**Mean nearest-neighbour distance and density of crystals of space group Pm-3m, calculated values**

For 8 crystals of space group Pm-3m, the mean nearest-neighbour distance and density given below were calculated at the rev-vdW-DF2 level using CP2K. The mean atomic mass requires no calculation beyond the formula and is given for reference.

| crystal | mean nearest-neighbour distance (Å) | density (g/cm³) | mean atomic mass (u) |
|---|---|---|---|
| InNi3N | 2.0928 | 8.77 | 60.98 |
| Y3PbC | 2.6539 | 6.85 | 97.19 |
| Y3InN4 | 2.4331 | 6.31 | 54.70 |
| Sc3GaC | 2.4122 | 4.07 | 43.32 |
| Sc3GaGe | 2.7062 | 3.69 | 55.44 |
| RbLi3I4 | 3.2782 | 3.62 | 76.74 |
| Sc3GaSi | 2.6759 | 3.20 | 46.54 |
| Na3LiCl4 | 2.7752 | 2.11 | 27.21 |

Among the crystals listed, RbLi3I4 has the largest mean nearest-neighbour distance (3.2782 Å) and InNi3N the smallest (2.0928 Å). In general, the mean nearest-neighbour distance is smaller where the density is higher, although the trend is not strict. The tendency does not hold for Y3PbC compared with Sc3GaC. Although the density of Y3PbC is higher, 6.85 g/cm³ as opposed to 4.07 g/cm³, its mean nearest-neighbour distance of 2.6539 Å is larger than the 2.4122 Å of Sc3GaC.